My calculations with r2SCAN in the unnamed plane-wave code gave the work function and density of states near the Fermi level of the 8 films that contain molybdenum shown in the table. All structures were taken from an earlier relaxation with PBE.

```json
[
  {"crystal": "MoN(10-10)", "crystal structure": "P6_3/mmc", "film": "9.9 Å", "work function (eV)": 4.8, "DOS within 0.2 eV of the Fermi level (states/eV per atom)": 0.478},
  {"crystal": "NbMo2CN2(11-20)", "crystal structure": "P3m1", "film": "8.8 Å", "work function (eV)": 4.3, "DOS within 0.2 eV of the Fermi level (states/eV per atom)": 0.396},
  {"crystal": "ReMoTe2S2(110)", "crystal structure": "Imm2", "film": "15.3 Å", "work function (eV)": 4.7, "DOS within 0.2 eV of the Fermi level (states/eV per atom)": 0.299},
  {"crystal": "Co6MoSi6(10-11)", "crystal structure": "P6/mmm", "film": "7.3 Å", "work function (eV)": 5.0, "DOS within 0.2 eV of the Fermi level (states/eV per atom)": 0.693},
  {"crystal": "VMoN2(10-10)", "crystal structure": "P6_3/mmc", "film": "4.8 Å", "work function (eV)": 4.5, "DOS within 0.2 eV of the Fermi level (states/eV per atom)": 0.540},
  {"crystal": "WMoC(100)", "crystal structure": "I-4m2", "film": "6.5 Å", "work function (eV)": 4.4, "DOS within 0.2 eV of the Fermi level (states/eV per atom)": 0.536},
  {"crystal": "Mo5AsP4(10-10)", "crystal structure": "–", "film": "14 Å, As at the surface", "work function (eV)": 4.7, "DOS within 0.2 eV of the Fermi level (states/eV per atom)": 0.461},
  {"crystal": "WMoN2(100)", "crystal structure": "Imm2", "film": "8.6 Å", "work function (eV)": 4.4, "DOS within 0.2 eV of the Fermi level (states/eV per atom)": 0.508}
]
```

As far as this table shows, the density of states near the Fermi level does not follow the work function in any obvious way. I found the largest work function for Co6MoSi6(10-11), at 5.0 eV, while the smallest belongs to NbMo2CN2(11-20), at 4.3 eV.